### The mean nearest-neighbour distance, density and formation energy of crystals that contain hafnium

We calculated the mean nearest-neighbour distance, density and formation energy of 8 crystals that contain hafnium with PBEsol in SIESTA. The table reports the results. No calculation enters the mean atomic mass. It is derived from the formula of each crystal.

```
crystal     structure  mean nearest-neighbour distance (Å)  mean atomic mass (u)  density (g/cm³)  formation energy (eV/atom)
Hf6Ta          I4/mmm                                3.065                 178.8           14.165                        0.12
Hf5Te4           I4/m                                2.921                 155.9           10.983                       -0.66
ScHfSn         P4/nmm                                2.973                 114.1            8.328                       -0.54
Hf4Ti2C3N3         Pm                                2.197                  74.0           10.994                       -1.62
Hf2Nb4C5           C2                                2.161                  71.7            9.573                       -0.85
Sr3Hf2NbO9     P4/mmm                                2.198                  57.1            7.024                       -3.46
HfV3Si4            Pm                                2.452                  55.5            6.587                       -0.53
HfTiNb2Si8         Cm                                2.514                  53.1            5.934                       -0.58
```

Of all crystals in the table, Hf6Ta has the largest mean nearest-neighbour distance, at 3.065 Å. The smallest mean nearest-neighbour distance belongs to Hf2Nb4C5, at 2.161 Å. The formation energy broadly follows the mean nearest-neighbour distance. The tendency does not hold for Hf5Te4 and HfV3Si4. Although the mean nearest-neighbour distance is larger for Hf5Te4, at 2.921 Å compared with 2.452 Å, its formation energy of -0.66 eV/atom is lower than the -0.53 eV/atom of HfV3Si4. The comparison of Sr3Hf2NbO9 and Hf2Nb4C5 likewise runs against the tendency. Sr3Hf2NbO9 has a mean nearest-neighbour distance of 2.198 Å, which is larger than the 2.161 Å of Hf2Nb4C5. Its formation energy of -3.46 eV/atom is nevertheless lower than the -0.85 eV/atom of Hf2Nb4C5. With a mean nearest-neighbour distance of 2.197 Å, Hf4Ti2C3N3 is close to Sr3Hf2NbO9 at 2.198 Å. Its formation energy of -1.62 eV/atom, however, lies well apart from the -3.46 eV/atom of Sr3Hf2NbO9.